# Computed maximum zone-centre phonon frequency without LO shift and elastic constant C44 of crystals of space group R-3m that contain fluorine

I calculated the maximum zone-centre phonon frequency without LO shift and elastic constant C44 of 11 crystals of space group R-3m that contain fluorine with SevenNet-0 in SevenNet 0.13.0, and the results are in the table below.

```json
[
  {"crystal": "KIF2", "max. phonon at Γ, no LO shift (cm⁻¹)": 364.50, "C44 (GPa)": 2.3},
  {"crystal": "SrReF6", "max. phonon at Γ, no LO shift (cm⁻¹)": 614.23, "C44 (GPa)": 2.5},
  {"crystal": "AgHF2", "max. phonon at Γ, no LO shift (cm⁻¹)": 1110.67, "C44 (GPa)": 3.5},
  {"crystal": "RbIF2", "max. phonon at Γ, no LO shift (cm⁻¹)": 353.66, "C44 (GPa)": 3.7},
  {"crystal": "YAgF4", "max. phonon at Γ, no LO shift (cm⁻¹)": 410.09, "C44 (GPa)": 12.1},
  {"crystal": "K4LiF5", "max. phonon at Γ, no LO shift (cm⁻¹)": 396.28, "C44 (GPa)": 18.0},
  {"crystal": "PtGeF6", "max. phonon at Γ, no LO shift (cm⁻¹)": 592.14, "C44 (GPa)": 18.1},
  {"crystal": "NaBiF4", "max. phonon at Γ, no LO shift (cm⁻¹)": 406.37, "C44 (GPa)": 20.9},
  {"crystal": "CdSnF4", "max. phonon at Γ, no LO shift (cm⁻¹)": 291.19, "C44 (GPa)": 27.6},
  {"crystal": "LiSbF4", "max. phonon at Γ, no LO shift (cm⁻¹)": 417.19, "C44 (GPa)": 27.7},
  {"crystal": "NaInF4", "max. phonon at Γ, no LO shift (cm⁻¹)": 451.21, "C44 (GPa)": 28.0}
]
```

Knowing the maximum zone-centre phonon frequency without LO shift of one of these crystals doesn't tell you much about its elastic constant C44. The maximum zone-centre phonon frequency without LO shift is almost the same for YAgF4 and LiSbF4, 410.09 cm⁻¹ and 417.19 cm⁻¹, while the elastic constant C44 differs clearly, 12.1 GPa against 27.7 GPa. The lowest maximum zone-centre phonon frequency without LO shift belongs to CdSnF4, at 291.19 cm⁻¹. The highest belongs to AgHF2, at 1110.67 cm⁻¹.